Calculated minimum direct gap and ionisation energy of films that contain copper

This memo collects calculated minimum direct gap and ionisation energy for 10 films that contain copper. The calculations were run with LDA in Quantum ESPRESSO.

```
crystal           crystal structure    film  minimum direct gap (eV)  ionisation energy (eV)
GaCuO2(10-10)              P6_3/mmc   7.6 Å                      1.4                    5.27
BaSrCuO3(010)                  Imm2   8.0 Å                      0.8                    3.64
BaCuP(11-20)               P6_3/mmc   4.1 Å                      0.8                    3.02
ScAlCu2O4(11-20)              P-3m1   4.5 Å                      1.5                    4.48
AlInCu2O4(010)                 C2/m   4.5 Å                      0.5                    4.95
GaCu2BSe4(100)                  I-4  13.3 Å                      0.5                    5.50
GaCuSe2(110)                  I-42d   3.9 Å                      1.8                    5.75
Cu2O(111)                     Pn-3m   7.2 Å                      0.7                    5.15
BaCuTeF(100)                 P4/nmm   4.3 Å                      0.8                    3.67
ScInCu2O4(11-20)              P-3m1   4.8 Å                      0.6                    4.60
```

Knowing the ionisation energy of a crystal in this table says little about its minimum direct gap. The mean minimum direct gap is 1.2 eV for the 3 crystals that contain gallium, and 0.8 eV for all the others.